Here we gather the calculated density of states near the Fermi level and volume per atom of 12 crystals that contain barium. Every value was obtained with vdW-DF-C09 using SIESTA.

```
crystal           structure  DOS within 0.2 eV of the Fermi level (states/eV per atom)  volume per atom (Å³)
Ba3Al2Si2              Immm                                                      0.528                  30.4
BaPd2Bi2             P4/mmm                                                      0.546                  26.9
BaSi2             CdI2 type                                                      0.330                  25.1
BaPd2Sb2             P4/mmm                                                      0.394                  25.0
BaSi2                  C2/m                                                      0.354                  24.9
BaPd2As2             P4/mmm                                                      0.422                  21.3
Ba2NbPbO6            P4/mmm                                                      0.084                  15.4
BaReO3               P6_3mc                                                      0.476                  14.9
Ba2ZrNbO6            P4/mmm                                                      0.217                  14.2
BaNbO3     cubic perovskite                                                      0.243                  13.6
BaTaO3     cubic perovskite                                                      0.227                  13.6
BaNb2SnO6            P4/mmm                                                      0.304                  13.4
```

The two ends of the table in density of states near the Fermi level are BaPd2Bi2, with 0.546 states/eV per atom, and Ba2NbPbO6, with 0.084 states/eV per atom, the former having the highest density of states near the Fermi level and the latter the lowest density of states near the Fermi level. The table suggests that the volume per atom follows the density of states near the Fermi level in the same direction, so that a higher density of states near the Fermi level generally goes along with a larger volume per atom. BaReO3 and BaSi2 (CdI2 type) run against this tendency. BaReO3 has the higher density of states near the Fermi level (0.476 states/eV per atom against 0.330 states/eV per atom), while its volume per atom of 14.9 Å³ is smaller than the 25.1 Å³ of BaSi2 (CdI2 type).